Table of mean nearest-neighbour distance and density: crystals that contain carbon

This page collects calculated values of mean nearest-neighbour distance and density for 7 crystals that contain carbon. All calculations were carried out in SevenNet 0.13.0 with SevenNet-l3i5+D3(BJ).

```
crystal            mean nearest-neighbour distance (Å)  density (g/cm³)
CO2 (P4_2/mnm)                                    1.17            1.699
H8C9S (P2_1/c)                                    1.20            1.382
H3C4S2NO (P-1)                                    1.30            1.764
CO2 (P3_221)                                      1.40            3.237
AgCNO (P2_1/m)                                    1.43            4.336
SiC (zinc blende)                                 1.88            3.243
Al2CO (Ima2)                                      1.91            3.001
```

The mean nearest-neighbour distances range from 1.17 Å for CO2 (P4_2/mnm) to 1.91 Å for Al2CO. A higher density usually goes with a larger mean nearest-neighbour distance in this table.

A case that does not fit is the comparison of AgCNO (density 4.336 g/cm³, mean nearest-neighbour distance 1.43 Å) with Al2CO (density 3.001 g/cm³, mean nearest-neighbour distance 1.91 Å), where the higher density is accompanied by a smaller mean nearest-neighbour distance. For CO2 (P3_221) the density is 3.237 g/cm³ and the mean nearest-neighbour distance 1.40 Å. For SiC the values are 3.243 g/cm³ and 1.88 Å, so only the mean nearest-neighbour distance differs appreciably.